For 8 crystals of space group P2_1/c, we calculated formation energy and mean nearest-neighbour distance with SevenNet-0 in SevenNet. The results are in the table. The mean atomic mass is not a calculated result. It follows from the formula.

```
crystal     mean atomic mass (u)  formation energy (eV/atom)  mean nearest-neighbour distance (Å)
TaInSe2S2                   86.3                     −0.5218                                 2.49
LaNbO4                      49.3                     −3.0155                                 2.06
ZrSnO4                      45.7                     −2.4868                                 2.10
Al9Co2                      32.8                     −0.3571                                 2.44
Mg3As2O8                    27.0                     −2.0604                                 1.79
Na2CuSi2O6                  23.8                     −2.1563                                 1.78
Mg3P2O8                     20.2                     −2.6720                                 1.66
Mg3N2O8                     17.6                     −1.2563                                 1.53
```

The largest mean nearest-neighbour distance is found for TaInSe2S2 (2.49 Å), the smallest mean nearest-neighbour distance for Mg3N2O8 (1.53 Å). Crystals with a larger mean nearest-neighbour distance mostly have a higher mean atomic mass as well. Not all crystals follow this. Al9Co2 has a larger mean nearest-neighbour distance than LaNbO4, 2.44 Å against 2.06 Å. Its mean atomic mass, 32.8 u, is still lower than the 49.3 u of LaNbO4. Going down the group gives a steady rise in mean nearest-neighbour distance: Mg3N2O8 1.53 Å, Mg3P2O8 1.66 Å, Mg3As2O8 1.79 Å.